# Mean nearest-neighbour distance and formation energy of crystals that contain rhodium

For 13 crystals that contain rhodium we calculated the mean nearest-neighbour distance and formation energy with LAK, running VASP 6.6.1, and the results are summarised below.

```json
[
  {"crystal": "PtRh", "structure": "R-3m", "mean nearest-neighbour distance (Å)": 2.78, "formation energy (eV/atom)": -0.025},
  {"crystal": "Rh7Sn", "structure": "Fm-3m", "mean nearest-neighbour distance (Å)": 2.78, "formation energy (eV/atom)": -0.134},
  {"crystal": "Li8AlGa3Rh4", "structure": "P-43m", "mean nearest-neighbour distance (Å)": 2.59, "formation energy (eV/atom)": -0.491},
  {"crystal": "Li8Al3GaRh4", "structure": "P-43m", "mean nearest-neighbour distance (Å)": 2.58, "formation energy (eV/atom)": -0.492},
  {"crystal": "TaRh3", "structure": "Cu3Au type", "mean nearest-neighbour distance (Å)": 2.78, "formation energy (eV/atom)": -0.595},
  {"crystal": "NbPtRh2", "structure": "P4/mmm", "mean nearest-neighbour distance (Å)": 2.79, "formation energy (eV/atom)": -0.627},
  {"crystal": "TiRh", "structure": "CsCl type", "mean nearest-neighbour distance (Å)": 2.72, "formation energy (eV/atom)": -0.738},
  {"crystal": "Al3Ni2Rh", "structure": "P-3m1", "mean nearest-neighbour distance (Å)": 2.53, "formation energy (eV/atom)": -0.744},
  {"crystal": "HfRhGe", "structure": "P-62m", "mean nearest-neighbour distance (Å)": 2.63, "formation energy (eV/atom)": -0.873},
  {"crystal": "Al3RhRu2", "structure": "P-3m1", "mean nearest-neighbour distance (Å)": 2.60, "formation energy (eV/atom)": -0.917},
  {"crystal": "ThRh", "structure": "Cmcm", "mean nearest-neighbour distance (Å)": 2.91, "formation energy (eV/atom)": -1.029},
  {"crystal": "HfRhSi", "structure": "P-62m", "mean nearest-neighbour distance (Å)": 2.58, "formation energy (eV/atom)": -1.039},
  {"crystal": "Al3RhIr2", "structure": "P-3m1", "mean nearest-neighbour distance (Å)": 2.60, "formation energy (eV/atom)": -1.102}
]
```

Knowing the formation energy of a crystal here says little about its mean nearest-neighbour distance. At the top end, ThRh reaches a mean nearest-neighbour distance of 2.91 Å, and at the bottom end Al3Ni2Rh has 2.53 Å.